### Ionisation energy, minimum direct gap and electron affinity of films with (11-20) faces

This table lists the ionisation energy, minimum direct gap and electron affinity of 10 films with (11-20) faces. We calculate all values with PBE+D4 in CP2K. All structures use geometries that PBE relaxed beforehand.

| crystal | crystal structure | film | ionisation energy (eV) | minimum direct gap (eV) | electron affinity (eV) |
|---|---|---|---|---|---|
| ZnHgTeSe(11-20) | R3m | 4.4 Å | 5.34 | 1.83 | 3.5 |
| NaAuTe(11-20) | P6_3/mmc | 7.1 Å | 4.99 | 1.39 | 3.6 |
| BaMg2P2(11-20) | P-3m1 | 11.0 Å | 4.05 | 1.38 | 2.9 |
| MgHg2SeS2(11-20) | P3m1 | 6.4 Å | 5.79 | 1.32 | 4.5 |
| ZnCdO2(11-20) | P3m1 | 5.2 Å | 5.82 | 1.15 | 4.7 |
| In2AsP(11-20) | R3m | 8.6 Å | 5.02 | 1.02 | 4.0 |
| Hg2SeS(11-20) | P3m1 | 8.7 Å | 5.63 | 0.91 | 4.7 |
| BaCd2Sb2(11-20) | P-3m1 | 9.7 Å | 3.79 | 0.68 | 3.1 |
| Al4GaP5(11-20) | R3m | 5.8 Å | 5.73 | 0.48 | 5.3 |
| TeO3(11-20) | R-3c | 10.1 Å | 8.68 | 0.16 | 8.5 |

The table's highest ionisation energy belongs to TeO3(11-20) (8.68 eV), its lowest to BaCd2Sb2(11-20) (3.79 eV). As a rule, though not without exceptions, the ionisation energy is higher where the electron affinity is larger. The tendency does not hold for Hg2SeS(11-20) and MgHg2SeS2(11-20). Although Hg2SeS(11-20) has a larger electron affinity (4.7 eV, against 4.5 eV for MgHg2SeS2(11-20)), its ionisation energy of 5.63 eV is lower than the 5.79 eV of MgHg2SeS2(11-20).